The table collects calculated density and lattice parameter c for 12 crystals of space group P-1 that contain antimony. The method was PBE, and the program VASP 6.6.1. Volumes calculated with PBE tend to be slightly larger than measured ones, which makes the densities slightly too low.

| crystal | density (g/cm³) | c (Å) |
|---|---|---|
| Cd2CoNiSb8 | 7.396 | 6.77 |
| PdBiSb | 9.718 | 6.81 |
| BiSbP2O10 | 4.798 | 7.30 |
| BiSbAs2O10 | 5.120 | 7.40 |
| Bi3SbO7 | 8.406 | 7.71 |
| Na4TaSb3O12 | 5.804 | 7.80 |
| Na4Ta3SbO12 | 6.540 | 7.84 |
| Sr5Sb3O12 | 5.579 | 8.39 |
| Sr5Sb2PO12 | 5.319 | 8.40 |
| Ca8SbAsP2I4 | 3.550 | 8.84 |
| RbSb2S4 | 3.631 | 9.48 |
| CsSb2S4 | 3.752 | 9.81 |

As a rule, though not always, the crystals whose lattice parameter c is larger are those whose density is lower. Compare Na4Ta3SbO12 with BiSbP2O10. The lattice parameter c of Na4Ta3SbO12 is 7.84 Å, that of BiSbP2O10 7.30 Å, and yet the density of Na4Ta3SbO12 (6.540 g/cm³) is higher than that of BiSbP2O10 (4.798 g/cm³). A similar departure is seen with Na4TaSb3O12 and BiSbAs2O10. The lattice parameter c of Na4TaSb3O12 is larger than that of BiSbAs2O10, 7.80 Å against 7.40 Å, but its density, 5.804 g/cm³, is higher than that of BiSbAs2O10, which is 5.120 g/cm³.